Calculated lattice parameter a and formation energy of 10 crystals of the NiAs type (PBE+D3(BJ), VASP).

| crystal | a (Å) | formation energy (eV/atom) |
|---|---|---|
| ZnS | 3.57 | -0.5917 |
| CdSe | 4.00 | -0.4578 |
| ZnSe | 3.76 | -0.4053 |
| GaSe | 3.77 | -0.3848 |
| AlAs | 3.73 | -0.2574 |
| CuSe | 3.81 | -0.0626 |
| BiTe | 4.12 | -0.0450 |
| GaAs | 3.71 | -0.0215 |
| InAs | 3.95 | -0.0119 |
| SiC | 2.84 | 0.3941 |

The formation energy does not follow the lattice parameter a in any clear way here. The lattice parameter a hardly separates CdSe (4.00 Å) from InAs (3.95 Å), while the formation energy does, at -0.4578 eV/atom and -0.0119 eV/atom.